For each of 9 crystals of space group Pmm2 the table gives volume per atom and effective hole mass from PBE calculations run in VASP. Some of these crystals exist only on paper, and calculations of this kind do not show which of them can be made.

| crystal | volume per atom (Å³) | hole mass (mₑ) |
|---|---|---|
| Al3Ga3As5N | 21.30 | 0.1 |
| AlInAsP | 24.84 | 0.2 |
| Y2Sc3Al2InN8 | 11.90 | 0.4 |
| Y2AlGaN4 | 13.86 | 0.5 |
| HfSnPb2O6 | 14.39 | 0.7 |
| MgCd2SnSe4 | 33.79 | 0.8 |
| SrHgPCl | 29.45 | 1.1 |
| BaSrZrSnO6 | 14.56 | 1.2 |
| ZrHf2SiO8 | 10.88 | 1.5 |

The table shows no clear relation between effective hole mass and volume per atom. Of all entries, MgCd2SnSe4 reaches the largest volume per atom, 33.79 Å³, while ZrHf2SiO8 has the smallest volume per atom, 10.88 Å³. If the table is split, the 3 crystals that contain oxygen come to a mean volume per atom of 13.28 Å³, the rest to 22.52 Å³.